Calculated density and volume per atom of crystals of four elements

For 11 crystals of four elements, the density and volume per atom below were computed with SCAN using GPAW. Mean atomic mass comes from the formula, not from the calculations.

<table>
<tr><th>crystal</th><th>structure</th><th>mean atomic mass (u)</th><th>density (g/cm³)</th><th>volume per atom (Å³)</th></tr>
<tr><td>ZnCdSn2O6</td><td>R3</td><td>51.1</td><td>7.04</td><td>12.066</td></tr>
<tr><td>Zn3Ge3B2C2</td><td>P-6m2</td><td>46.0</td><td>5.96</td><td>12.808</td></tr>
<tr><td>K2TaNbO6</td><td>R3m</td><td>44.8</td><td>5.83</td><td>12.769</td></tr>
<tr><td>YAgTeS</td><td>Pmm2</td><td>89.1</td><td>5.78</td><td>25.604</td></tr>
<tr><td>Cu4BN2Cl</td><td>P4/mmm</td><td>41.1</td><td>5.62</td><td>12.142</td></tr>
<tr><td>Zn4TeSeS2</td><td>P-42m</td><td>66.5</td><td>4.98</td><td>22.166</td></tr>
<tr><td>Si2Sn2SO7</td><td>Cm</td><td>36.5</td><td>4.74</td><td>12.763</td></tr>
<tr><td>Zn8TeSeS6</td><td>Cm</td><td>57.6</td><td>4.62</td><td>20.729</td></tr>
<tr><td>Cs2CaZnBr6</td><td>Fm-3m</td><td>85.1</td><td>4.28</td><td>32.989</td></tr>
<tr><td>Li2NbAgS4</td><td>P-42m</td><td>42.9</td><td>2.60</td><td>27.360</td></tr>
<tr><td>KAsCO</td><td>R3m</td><td>35.5</td><td>2.19</td><td>26.918</td></tr>
</table>

Broadly, volume per atom and density run opposite, so a larger volume per atom usually means a lower density. Zn3Ge3B2C2 goes against this: its volume per atom is larger than that of Cu4BN2Cl (12.808 Å³ against 12.142 Å³), yet its density is higher (5.96 g/cm³ against 5.62 g/cm³). Mean atomic mass is 46.0 u for Zn3Ge3B2C2 and 41.1 u for Cu4BN2Cl. This difference is why Zn3Ge3B2C2 is denser even with the larger volume per atom. The largest volume per atom belongs to Cs2CaZnBr6 (32.989 Å³), the smallest to ZnCdSn2O6 (12.066 Å³).